### Change in volume per atom, density of states near the Fermi level, substitution energy and distance to the site's neighbours for a set of indium-doped crystals that contain tin

We report calculated change in volume per atom, density of states near the Fermi level, substitution energy and distance to the site's neighbours for 13 indium-doped crystals that contain tin. Calculations used PBE in the unnamed code.

<table>
<tr><th>crystal</th><th>crystal structure</th><th>defect</th><th>change in volume (%)</th><th>DOS within 0.4 eV of the Fermi level (states/eV per atom)</th><th>substitution energy (eV)</th><th>mean distance to neighbours (Å)</th></tr>
<tr><td>CuAu3Sn4</td><td>P-3m1</td><td>In-doped, cell of 32 atoms</td><td>−0.4</td><td>0.337</td><td>−0.030</td><td>2.846</td></tr>
<tr><td>Si3Ge3Sn2C2</td><td>Cm</td><td>In-doped, cell of 30 atoms</td><td>−0.3</td><td>0.116</td><td>−0.071</td><td>2.281</td></tr>
<tr><td>Si3Ge5Sn2</td><td>R3m</td><td>In-doped, cell of 30 atoms</td><td>−0.3</td><td>0.107</td><td>0.211</td><td>2.648</td></tr>
<tr><td>Ag6SnSb</td><td>Pmm2</td><td>In-doped, cell of 32 atoms</td><td>−0.3</td><td>0.278</td><td>−0.122</td><td>3.015</td></tr>
<tr><td>Cu3AuSn4</td><td>P2/m</td><td>In-doped, cell of 32 atoms</td><td>−0.2</td><td>0.360</td><td>−0.020</td><td>2.800</td></tr>
<tr><td>Si5Sn3</td><td>R3m</td><td>In-doped, cell of 32 atoms</td><td>−0.1</td><td>0.113</td><td>0.484</td><td>2.634</td></tr>
<tr><td>Ni2AuSn</td><td>P4/mmm</td><td>In-doped, cell of 32 atoms</td><td>−0.1</td><td>0.583</td><td>−0.132</td><td>2.799</td></tr>
<tr><td>Li3Ag3Sn2</td><td>Pmm2</td><td>In-doped, cell of 32 atoms</td><td>0.0</td><td>0.284</td><td>0.220</td><td>2.978</td></tr>
<tr><td>NaLiSn4As4</td><td>P2/m</td><td>In-doped, cell of 30 atoms</td><td>0.7</td><td>0.277</td><td>0.211</td><td>2.696</td></tr>
<tr><td>Mg6AlSn</td><td>P-6m2</td><td>In-doped, cell of 24 atoms</td><td>0.8</td><td>0.426</td><td>0.054</td><td>3.166</td></tr>
<tr><td>Ge3Sn</td><td>R3m</td><td>In-doped, cell of 28 atoms</td><td>1.6</td><td>0.166</td><td>0.718</td><td>2.725</td></tr>
<tr><td>Si3Ge4Sn2C</td><td>Imm2</td><td>In-doped, cell of 30 atoms</td><td>1.9</td><td>0.180</td><td>0.514</td><td>2.585</td></tr>
<tr><td>LaNi2SiSn</td><td>I4mm</td><td>In-doped, cell of 25 atoms</td><td>2.8</td><td>0.684</td><td>0.491</td><td>2.749</td></tr>
</table>

The substitution energy of In-doped Ge3Sn, 0.718 eV, is the maximum of the set. The minimum, −0.132 eV, belongs to In-doped Ni2AuSn. In most cases the substitution energy is higher where the change in volume per atom is larger. For In-doped Ni2AuSn and In-doped Si3Ge5Sn2 the trend does not hold: In-doped Ni2AuSn has the larger change in volume per atom (−0.1 %, −0.3 % for In-doped Si3Ge5Sn2), and its substitution energy of −0.132 eV is lower than the 0.211 eV of In-doped Si3Ge5Sn2. Averaged over the 3 crystals that contain gold, the substitution energy is −0.061 eV. The other crystals average 0.271 eV.